Calculated elastic constants C12 of crystals that contain sulfur

For 11 crystals that contain sulfur, elastic constants C12 were calculated with the unnamed plane-wave code at the r2SCAN+rVV10 level, and the results are collected below. As for the mean atomic mass, it is given by the formula rather than computed.

| crystal | C12 (GPa) | mean atomic mass (u) |
|---|---|---|
| ReTeS (R3m) | 23 | 115.29 |
| CdPbS2 (P4/mmm) | 65 | 95.93 |
| Mo4Te3Se4S (P3m1) | 39 | 92.88 |
| PtSO (P3m1) | 86 | 81.05 |
| MoSeS (R3m) | 54 | 68.99 |
| InGe2SbS5 (P3m1) | 48 | 60.24 |
| Al4TeSe2S (P3m1) | 26 | 53.19 |
| ZrS2 (CdI2 type) | 29 | 51.78 |
| SiSnS4 (P-4m2) | -2 | 45.84 |
| CrCu2S4 (P-42m) | 18 | 43.90 |
| SiGeS4 (P-4m2) | -5 | 38.16 |

Crystals with a higher elastic constant C12 mostly have a higher mean atomic mass as well, though not in every case. Against this trend, MoSeS has a higher elastic constant C12 than ReTeS (54 GPa and 23 GPa), but its mean atomic mass of 68.99 u is lower than the 115.29 u of ReTeS. For elastic constant C12, the range runs from -5 GPa for SiGeS4 up to 86 GPa for PtSO.

Whether each of these crystals can actually be made is not shown by such calculations. Some of them exist only on paper.